# Crystals of space group P-62m and their calculated formation energy and mean nearest-neighbour distance

For 11 crystals of space group P-62m, the formation energy and mean nearest-neighbour distance listed here were obtained from calculations with PBEsol, carried out in VASP. It should be understood that the mean atomic mass follows from the formula and is not a calculated result.

\begin{tabular}{lrrr}
\hline
crystal & formation energy (eV/atom) & mean nearest-neighbour distance (Å) & mean atomic mass (u) \\
\hline
Y3SiF5 & -3.015 & 2.2884 & 43.31 \\
Sr2H3NO6 & -1.678 & 1.3445 & 24.02 \\
Hf3As2S3 & -1.159 & 2.5560 & 97.69 \\
Hf3Sb2S3 & -0.991 & 2.5968 & 109.40 \\
Hf3Bi2S3 & -0.852 & 2.6140 & 131.20 \\
VFeB & -0.640 & 2.1473 & 39.20 \\
Zr3Cu4Ge2 & -0.538 & 2.5233 & 74.79 \\
Hf3Fe3Ge2Pb & -0.357 & 2.5346 & 117.27 \\
Zr3CuAu3Pb2 & -0.246 & 2.7073 & 149.17 \\
Al6Sb5As & -0.028 & 2.7228 & 70.47 \\
InCu5 & 0.014 & 2.5739 & 72.09 \\
\hline
\end{tabular}

- As a rule, the mean nearest-neighbour distance and the mean atomic mass rise together in this table, although individual crystals may depart from this.
- The tendency does not hold for Al6Sb5As and Hf3Fe3Ge2Pb. With a mean nearest-neighbour distance of 2.7228 Å, Al6Sb5As lies above Hf3Fe3Ge2Pb at 2.5346 Å, yet the mean atomic mass of Al6Sb5As is lower, with 70.47 u against 117.27 u.
- Down one group of the periodic table, with all other elements unchanged, the mean nearest-neighbour distance rises steadily: Hf3As2S3 2.5560 Å, Hf3Sb2S3 2.5968 Å, Hf3Bi2S3 2.6140 Å.